Calculations with SevenNet-l3i5+D3(BJ) in SevenNet 0.13.0 supplied the density and mean nearest-neighbour distance for the 13 crystals of two elements listed here. Unlike the other columns, the mean atomic mass was not calculated but derived from each formula.

| crystal | density (g/cm³) | mean nearest-neighbour distance (Å) | mean atomic mass (u) |
|---|---|---|---|
| BeO (P4_2/mnm) | 2.92 | 1.6138 | 12.5 |
| BeF2 (P3_121) | 2.38 | 1.5555 | 15.7 |
| BP (zinc blende) | 3.05 | 1.9472 | 20.9 |
| TiS3 (P2_1/m) | 3.39 | 2.2457 | 36.0 |
| Ga2O3 (R3m) | 5.96 | 1.9566 | 37.5 |
| ZrO2 (Pca2_1) | 5.88 | 2.0942 | 41.1 |
| BaH2 (Pnma) | 4.27 | 2.6313 | 46.4 |
| ZnS (zinc blende) | 4.15 | 2.3310 | 48.7 |
| SnO2 (P4_2/nmc) | 7.16 | 2.0488 | 50.2 |
| Sn3N4 (Fd-3m) | 7.32 | 2.1282 | 58.9 |
| K3Sb (Fm-3m) | 2.67 | 3.6408 | 59.8 |
| Nb3Br8 (R-3m) | 5.42 | 2.6311 | 83.5 |
| HfC (zinc blende) | 10.05 | 2.1700 | 95.3 |

Read row by row, the table suggests that the mean atomic mass mostly follows the mean nearest-neighbour distance upward. One departure from the rule concerns TiS3 and SnO2. Although TiS3 has the larger mean nearest-neighbour distance (2.2457 Å, compared with 2.0488 Å), its mean atomic mass of 36.0 u is lower than the 50.2 u of SnO2. Also at odds with the trend are BaH2 and HfC. The mean nearest-neighbour distance of BaH2, 2.6313 Å, is larger than that of HfC, 2.1700 Å, whereas the mean atomic mass of BaH2, 46.4 u, is lower than the 95.3 u found for HfC. Although their mean nearest-neighbour distances are almost equal (2.1282 Å for Sn3N4, 2.1700 Å for HfC), the two differ markedly in mean atomic mass, at 58.9 u and 95.3 u. The mean nearest-neighbour distance ranges from 1.5555 Å for BeF2 to 3.6408 Å for K3Sb.